**Films that contain oxygen: minimum direct gap, electron affinity and ionisation energy**

I calculated the minimum direct gap, electron affinity and ionisation energy of 11 films that contain oxygen with vdW-DF-C09 in SIESTA, and the table below lists the results. The crystal structures had been relaxed with PBEsol before these calculations.

\begin{tabular}{lrrrrr}
\hline
crystal & crystal structure & film & minimum direct gap (eV) & electron affinity (eV) & ionisation energy (eV) \\
\hline
BaZnO2(10-10) & P3\_121 & 6.8 Å & 2.083 & 1.6 & 3.61 \\
AlInCu2O4(010) & C2/m & 4.6 Å & 0.511 & 4.4 & 4.92 \\
Li4TaAlO6(010) & Amm2 & 5.2 Å & 3.220 & 2.1 & 5.22 \\
GaInO3(0001) & R-3 & 4.7 Å & 1.424 & 4.0 & 5.38 \\
Mg2ZnO3(001) & C2/m & 11.3 Å & 2.518 & 3.4 & 5.56 \\
Li3Al2GaO6(010) & C2/m & 8.5 Å & 3.413 & 2.7 & 6.13 \\
TiO2(001) & I4\_1/amd & 7.2 Å & 1.904 & 4.6 & 6.13 \\
LiIO3(10-10) & P6\_3 & 4.7 Å & 4.370 & 1.9 & 6.18 \\
LiTaO3(11-20) & R3c & 5.1 Å & 3.881 & 2.5 & 6.33 \\
Al2O3(0001) & R-3c & 10.9 Å & 4.940 & 1.8 & 6.74 \\
HfO2(001) & Pbca & 15.1 Å & 3.416 & 3.9 & 7.18 \\
\hline
\end{tabular}

As a rough rule, a larger minimum direct gap comes with a higher ionisation energy in these crystals. I note Li4TaAlO6(010) as an exception. Against TiO2(001), it has the larger minimum direct gap (3.220 eV against 1.904 eV), while its ionisation energy is lower (5.22 eV against 6.13 eV).

Mean minimum direct gap: 3.721 eV over the 4 crystals that contain lithium, 2.399 eV over all others. I get the smallest minimum direct gap for AlInCu2O4(010) (0.511 eV) and the largest minimum direct gap for Al2O3(0001) (4.940 eV).